**Calculated band gap and effective electron mass for crystals of space group I-42d**

Calculated band gap and effective electron mass for 8 crystals of space group I-42d (mBJ, VASP 6.6.1). Geometries: taken from a prior relaxation with HSE06. The column of mean atomic mass was worked out from the formulae, not calculated.

\begin{tabular}{lrrr}
\hline
crystal & mean atomic mass (u) & band gap (eV) & electron mass (mₑ) \\
\hline
MgCN2 & 16.1 & 6.20 & 0.79 \\
ZnCN2 & 26.4 & 5.18 & 0.86 \\
SnS2 & 60.9 & 2.98 & 0.61 \\
GeSe2 & 76.9 & 2.46 & 0.81 \\
SnSe2 & 92.2 & 2.21 & 0.44 \\
AlAgTe2 & 97.5 & 2.02 & 0.18 \\
AlAuS2 & 72.0 & 1.67 & 0.25 \\
Ga2GeS & 61.0 & 1.55 & 0.12 \\
\hline
\end{tabular}

MgCN2 has the largest band gap, at 6.20 eV. Ga2GeS has the smallest, at 1.55 eV. Where the effective electron mass is larger, the band gap tends to be larger as well. The trend fails for ZnCN2 and MgCN2. Although the effective electron mass of ZnCN2 is larger (0.86 mₑ, against 0.79 mₑ), its band gap is smaller, at 5.18 eV against 6.20 eV. Mean band gap: 2.07 eV for the 3 crystals that contain sulfur, 3.61 eV for the rest.